Crystals that contain hafnium: mean nearest-neighbour distance, density and formation energy

The table lists mean nearest-neighbour distance, density and formation energy for 14 crystals that contain hafnium, calculated with MACE-MPA-0 in MACE. The column for mean atomic mass is derived from the composition alone.

| crystal | structure | mean nearest-neighbour distance (Å) | mean atomic mass (u) | density (g/cm³) | formation energy (eV/atom) |
|---|---|---|---|---|---|
| Hf2In5 | P4/mbm | 3.071 | 133.01 | 9.3 | -0.15 |
| Hf2Pd | I4/mmm | 2.891 | 154.47 | 13.2 | -0.53 |
| HfRh3Ir3As4 | Amm2 | 2.471 | 123.96 | 13.0 | -0.36 |
| HfCoNiSi2 | Cccm | 2.372 | 70.46 | 8.6 | -0.76 |
| ZrHfCN | P1 | 2.293 | 73.93 | 9.9 | -1.32 |
| BaSrHfPbO6 | Pmmm | 2.265 | 70.66 | 7.7 | -2.66 |
| HfTiN2 | P-3m1 | 2.211 | 63.59 | 9.6 | -1.47 |
| Ca2HfO4 | Pbam | 2.180 | 46.09 | 5.7 | -3.42 |
| Hf2TiO6 | P-3m1 | 2.126 | 55.65 | 8.9 | -3.41 |
| KHf2BiO6 | C2/m | 2.100 | 70.11 | 6.3 | -2.73 |
| HfZnGeSnO6 | R3 | 2.091 | 53.12 | 7.0 | -2.07 |
| Hf3SnO8 | P-1 | 2.062 | 65.18 | 7.6 | -3.22 |
| Mg2ZrHfO6 | R3 | 2.056 | 41.43 | 5.8 | -3.27 |
| HfV2N3 | I4/mmm | 2.020 | 53.73 | 8.9 | -1.31 |

Of all entries, Hf2Pd has the highest density, 13.2 g/cm³, and Ca2HfO4 the lowest, 5.7 g/cm³. In general, where the formation energy is higher, the density is higher too. Compare HfZnGeSnO6 (formation energy -2.07 eV/atom, density 7.0 g/cm³) with Hf2TiO6 (formation energy -3.41 eV/atom, density 8.9 g/cm³). Here the crystal with the higher formation energy has the lower density. A close match in formation energy between Ca2HfO4 and Hf2TiO6 (-3.42 eV/atom, -3.41 eV/atom) is accompanied by a clear difference in density (5.7 g/cm³, 8.9 g/cm³).